### Table of change in volume per atom and distance to the site's neighbours for point defects in crystals that contain arsenic

The data set covers 6 point defects in crystals that contain arsenic. For each crystal it gives change in volume per atom and distance to the site's neighbours, calculated with r2SCAN using GPAW.

```
crystal,crystal structure,defect,change in volume (%),mean distance to neighbours (Å)
AlInAs2,P3m1,"Si-doped, cell of 36 atoms",0.4,2.4617
InAs,zinc blende,"Si-doped, cell of 32 atoms",-0.8,2.4272
Ga6SbAs2P3,P3m1,16.7% Fe,-1.0,2.4098
Ga3SbAs2,P3m1,16.7% Sn,5.3,2.8126
BaPd2As2,P4/mmm,25% Sb,4.2,2.7810
In2B2AsP3,Pm,25% Cd,-2.1,2.4752
```

The distance to the site's neighbours ranges from 2.4098 Å for Ga6SbAs2P3 with 16.7% Fe to 2.8126 Å for Ga3SbAs2 with 16.7% Sn. The distances to the site's neighbours mostly follow the changes in volume per atom. A crystal with a larger change in volume per atom usually has a larger distance to the site's neighbours. Si-doped InAs and In2B2AsP3 with 25% Cd run against this tendency. The change in volume per atom of Si-doped InAs is larger, at −0.8 % against −2.1 %. Yet its distance to the site's neighbours is smaller, at 2.4272 Å against 2.4752 Å.